**Films with (10-10) faces that contain selenium: surface energy and band gap**

The table lists the surface energy and band gap of 7 films with (10-10) faces that contain selenium, as calculated with r2SCAN in the unnamed code.

```
crystal,crystal structure,film,surface energy (J/m²),band gap (eV)
Zn2CdHg3Se3S3(10-10),P31m,6.2 Å,0.28,2.07
Zn2CdSe3(10-10),P6_3mc,10.6 Å,0.32,1.78
CdSe(10-10),wurtzite,11.4 Å,0.33,1.57
Zn3Cd3TeSe3S2(10-10),P31m,18.9 Å,0.35,1.83
BaMo3Se3(10-10),P6_3/m,7.7 Å,0.39,0.00
MgZnSe2(10-10),R-3m,4.4 Å,0.41,0.31
MgCd5SeS5(10-10),P31m,12.4 Å,0.43,2.27
```

No systematic connection between the band gap and the surface energy can be made out from the values listed. A surface energy of 0.43 J/m² is calculated for MgCd5SeS5(10-10), the highest value in the table. The lowest, 0.28 J/m², belongs to Zn2CdHg3Se3S3(10-10).